We start with 6 crystals of three elements. Their formation energy and longitudinal speed of sound were calculated with SevenNet-l3i5 in SevenNet 0.13.0, and the table shows the results. The mean atomic mass was not obtained from the calculations but simply worked out from each formula.

| crystal | structure | mean atomic mass (u) | formation energy (eV/atom) | longitudinal speed of sound (km/s) |
|---|---|---|---|---|
| Al8AsP7 | P3m1 | 32 | -0.6197 | 7.40 |
| ScAlO3 | R3 | 24 | -3.1492 | 8.64 |
| Si6SnC | P-42m | 37 | 0.1994 | 6.55 |
| Ga2Pd3Sn2 | Cm | 99 | -0.4652 | 3.53 |
| HfTi3N4 | Pm-3m | 47 | -1.7531 | 7.70 |
| TaNb3N4 | P2_1/m | 64 | -0.9433 | 6.53 |

The longitudinal speed of sound ranges from 3.53 km/s for Ga2Pd3Sn2 up to 8.64 km/s for ScAlO3. If you sort the table by mean atomic mass, you will find that a higher mean atomic mass generally means a lower longitudinal speed of sound. Not every pair follows this pattern. Compare HfTi3N4 and Al8AsP7: HfTi3N4 has the higher mean atomic mass, 47 u to 32 u, and still its longitudinal speed of sound, 7.70 km/s, is higher than the 7.40 km/s of Al8AsP7.